**Crystals of two elements: densities of states near the Fermi level**

The values in the table are computed ones: the densities of states near the Fermi level of 12 crystals of two elements, from rSCAN runs in VASP 6.6.1. We did not relax the structures with the same method. They had been relaxed with PBEsol before these calculations. The mean atomic mass in the table is not a result of the calculations but follows directly from the formula.

```
crystal    structure  DOS within 0.2 eV of the Fermi level (states/eV per atom)  mean atomic mass (u)
GaBi     zinc blende                                                       0.06                139.35
Ga2Ir         P4/mmm                                                       0.39                110.56
Ag2F       CdI2 type                                                       0.11                 78.25
GaIn       CsCl type                                                       0.39                 92.27
TiCu          P4/nmm                                                       0.57                 55.71
NbO2        I4_1/amd                                                       0.23                 41.63
AuBi3         P4/mmm                                                       0.44                205.98
NaPb          P4/mmm                                                       0.43                115.09
WO2           rutile                                                       0.23                 71.95
YNi             Pnma                                                       0.70                 73.80
Ni3Te2        P2_1/m                                                       0.76                 86.26
Al3Ag         P4/mmm                                                       0.33                 47.20
```

Ni3Te2 has the highest density of states near the Fermi level in the table, at 0.76 states/eV per atom, and GaBi has the lowest density of states near the Fermi level, at 0.06 states/eV per atom. For this set of crystals there is no obvious connection between the mean atomic mass and the density of states near the Fermi level.